**Crystals that contain tantalum: bulk modulus, Young's modulus and maximum zone-centre phonon frequency without LO shift from calculations**

What you see in the table are the bulk modulus, Young's modulus and maximum zone-centre phonon frequency without LO shift of 10 crystals that contain tantalum, calculated with PBE using the unnamed plane-wave code. The column with the mean atomic mass needs no calculation at all. You can read it off the formula.

```
crystal     structure  bulk modulus (GPa)  mean atomic mass (u)  Young's modulus (GPa)  max. phonon at Γ, no LO shift (cm⁻¹)
K4TaSbO6           P3                  37                    46                   34.0                                770.40
TaSiC2          P-4m2                 193                    58                  166.5                                693.35
LuYTa2O8           C2                 150                    63                  177.8                                793.06
TiTaN2       I4_1/amd                 305                    64                  415.1                                569.28
TiTaSi2Ge2       F222                 144                    72                  250.4                                356.94
TaNbN2          P-6m2                 326                    75                  508.1                                638.72
TaW3Si8        I4/mmm                 208                    80                  388.5                                421.01
TaC            P6_3mc                 223                    96                  170.8                                631.23
Sc2Ta2GaAs       F222                 130                    99                  210.5                                289.00
TaWSe8           P422                  48                   100                   63.6                                219.46
```

Of all the crystals here, LuYTa2O8 has the highest maximum zone-centre phonon frequency without LO shift, at 793.06 cm⁻¹, and TaWSe8 has the lowest, at 219.46 cm⁻¹. In general, a higher mean atomic mass comes with a lower maximum zone-centre phonon frequency without LO shift in this table, with some exceptions. TaC and TiTaSi2Ge2 go against the trend. TaC has the higher mean atomic mass of the two (96 u versus 72 u), but its maximum zone-centre phonon frequency without LO shift of 631.23 cm⁻¹ is higher than the 356.94 cm⁻¹ we get for TiTaSi2Ge2.